For 15 films with (110) faces that contain fluorine we calculated the ionisation energy, surface energy, minimum direct gap and electron affinity with r2SCAN in VASP 6.6.1, and the results are gathered in the table below.

| crystal | crystal structure | film | ionisation energy (eV) | surface energy (J/m²) | minimum direct gap (eV) | electron affinity (eV) |
|---|---|---|---|---|---|---|
| CsKF2(110) | P4/mmm | 8.6 Å | 5.53 | 0.1 | 5.170 | 0.36 |
| SrF2(110) | fluorite | 8.2 Å | 6.89 | 0.6 | 6.358 | 0.53 |
| LiF(110) | rock salt | 10.1 Å | 7.53 | 1.0 | 6.964 | 0.57 |
| Li2ClF(110) | P4/mmm | 11.8 Å | 7.82 | -0.1 | 7.293 | 0.62 |
| Cs2SiF6(110) | Fm-3m | 12.5 Å | 8.18 | 0.2 | 7.479 | 0.70 |
| NaF(110) | rock salt | 11.3 Å | 6.57 | 0.8 | 5.827 | 0.75 |
| K2SiF6(110) | Fm-3m | 5.7 Å | 8.73 | 0.2 | 7.944 | 0.79 |
| Rb2SiF6(110) | Fm-3m | 5.9 Å | 8.45 | 0.2 | 7.663 | 0.79 |
| Cs3AlF6(110) | Fm-3m | 6.5 Å | 6.56 | 0.3 | 5.744 | 0.82 |
| K2NaAlF6(110) | Fm-3m | 11.5 Å | 7.87 | 0.6 | 6.432 | 1.44 |
| Li2VO2F(110) | C2/m | 7.9 Å | 3.21 | 1.2 | 0.643 | 2.58 |
| Cs2PtH3F3(110) | Fmm2 | 9.3 Å | 5.74 | 0.2 | 2.927 | 2.83 |
| Cs2YAgF6(110) | Fm-3m | 13.3 Å | 5.93 | 0.3 | 3.115 | 2.87 |
| Cs2PtF6(110) | Fm-3m | 9.5 Å | 6.95 | 0.2 | 2.908 | 4.05 |
| ZnF2(110) | rutile | 13.6 Å | 8.51 | 0.6 | 3.743 | 4.77 |

Crystals with a higher ionisation energy mostly have a larger minimum direct gap as well, although the trend is not strict. ZnF2(110) and LiF(110) break the pattern: ZnF2(110) has the higher ionisation energy of the two (8.51 eV versus 7.53 eV), and still its minimum direct gap (3.743 eV) is smaller than that of LiF(110) (6.964 eV). Likewise, Cs2PtF6(110) has a higher ionisation energy than CsKF2(110), with 6.95 eV against 5.53 eV, and still its minimum direct gap of 2.908 eV is smaller than the 5.170 eV found for CsKF2(110). For the 3 crystals that contain silicon, the minimum direct gap averages 7.695 eV, whereas the other crystals come to 4.760 eV on average.